**Calculated maximum zone-centre phonon frequency without LO shift, bulk modulus and longitudinal speed of sound of crystals that contain zinc**

The following 7 crystals that contain zinc were calculated with r2SCAN in the unnamed plane-wave code, and the table gives their maximum zone-centre phonon frequency without LO shift, bulk modulus and longitudinal speed of sound.

| crystal | structure | max. phonon at Γ, no LO shift (cm⁻¹) | bulk modulus (GPa) | longitudinal speed of sound (km/s) |
|---|---|---|---|---|
| ZnWO3 | C2/m | 773 | 173.00 | 5.22 |
| ZnGeN2 | R3m | 793 | 166.95 | 6.84 |
| ZnCdO2 | P-4m2 | 510 | 126.81 | 5.05 |
| HfZn2 | cubic Laves | 281 | 122.44 | 4.48 |
| Mg7ZnSe8 | Cmmm | 326 | 67.75 | 5.36 |
| Zn2Cd2SeS3 | P3m1 | 329 | 63.22 | 4.43 |
| LaZn | CsCl type | 117 | 48.77 | 3.65 |

Crystals with a higher maximum zone-centre phonon frequency without LO shift tend to have a higher bulk modulus as well, though not in every case. A counterexample is Zn2Cd2SeS3 against HfZn2: its maximum zone-centre phonon frequency without LO shift is higher (329 cm⁻¹ against 281 cm⁻¹), but its bulk modulus of 63.22 GPa is lower than the 122.44 GPa of HfZn2. ZnGeN2 has the highest maximum zone-centre phonon frequency without LO shift in this set (793 cm⁻¹). The lowest value is that of LaZn (117 cm⁻¹).